## Crystals that contain vanadium: net spin moment per atom and density of states near the Fermi level

Here I have collected net spin moment per atom and density of states near the Fermi level for 7 crystals that contain vanadium. All values were calculated with vdW-DF-cx, using SIESTA. The crystal structures had been relaxed with PBE+D3(BJ) before these calculations.

```
crystal    structure  net moment per atom (μB)  DOS within 0.2 eV of the Fermi level (states/eV per atom)
Zr2VSe3S3       P3m1                      0.12                                                       0.26
VTe2       CdI2 type                      0.24                                                       0.68
VPtTe2Se2         Cm                      0.15                                                       0.50
NbVSe4          P2/m                      0.17                                                       0.55
VPtSe4          C2/m                      0.20                                                       0.41
VSbS4           P3m1                      0.18                                                       0.51
TiVCl6         P-31m                      0.24                                                       0.67
```

- Broadly, a higher density of states near the Fermi level comes with a larger net spin moment per atom in this table, although the pattern is not strict.
- The tendency does not hold for NbVSe4 and VPtSe4. Although NbVSe4 has the higher density of states near the Fermi level, 0.55 states/eV per atom compared with 0.41 states/eV per atom, its net spin moment per atom of 0.17 μB is smaller than the 0.20 μB of VPtSe4.
- The 4 crystals that contain selenium have a mean net spin moment per atom of 0.16 μB, the others one of 0.22 μB.